For 6 crystals that contain phosphorus, the volume per atom, Young's modulus and density were calculated with BLYP using VASP, and the results are collected in the table below.

```
crystal       structure  volume per atom (Å³)  Young's modulus (GPa)  density (g/cm³)
GaP            wurtzite                  22.0                    117            3.803
Li2Zn2AsP         P-4m2                  17.8                     94            3.906
BP             wurtzite                  12.1                    353            2.861
LiZnP      half-Heusler                  16.7                    105            3.415
InP            wurtzite                  28.0                     73            4.321
AlP            wurtzite                  21.5                    120            2.234
```

At 353 GPa, the Young's modulus of BP exceeds that of every other entry, and at 73 GPa, the Young's modulus of InP is below all the rest. On balance, a higher Young's modulus goes with a lower density in this set. One departure from the trend involves GaP and LiZnP. The Young's modulus is 117 GPa for GaP and 105 GPa for LiZnP, whereas the density is 3.803 g/cm³ and 3.415 g/cm³ respectively, so the density of GaP is higher despite its higher Young's modulus. In the series BP 353 GPa, AlP 120 GPa, GaP 117 GPa, InP 73 GPa, where one element is swapped for the next one down its group, every step brings a drop in the Young's modulus.